### The band gap, effective electron mass and formation energy of crystals of space group Pm that contain sulfur

Using VASP 6.6.1 with PBE, the band gap, effective electron mass and formation energy were calculated for each of 11 crystals of space group Pm that contain sulfur, and the table records the results.

```
crystal        band gap (eV)  electron mass (mₑ)  formation energy (eV/atom)
Zn8Te3Se2S3            0.837               0.106                       −0.61
ZrSi4Sn3S2O14          1.145               0.392                       −2.01
Cd3Sn2PbS6             0.499               0.415                       −0.46
Ga2Tl2SeS3             1.015               0.375                       −0.32
In4Te2SeS              0.715               0.232                       −0.37
ZrAsPS6                1.192               0.756                       −0.56
Mg2Zn2TeSeS2           1.038               0.176                       −0.92
Sr2Al3InS8             3.047               1.287                       −1.35
Zn6Be4Te6Se3S          0.759               0.137                       −0.49
Zn7HgSe4S4             1.011               0.110                       −0.66
Ge3SnTe2SeS            0.598               0.391                       −0.19
```

Crystals with a higher formation energy mostly had a smaller band gap, though the tendency was not strict. For Ga2Tl2SeS3 compared with Zn6Be4Te6Se3S, the tendency was reversed. The formation energy was −0.32 eV/atom against −0.49 eV/atom, while the band gap was 1.015 eV against 0.759 eV, so Ga2Tl2SeS3 had the higher formation energy and still the larger band gap.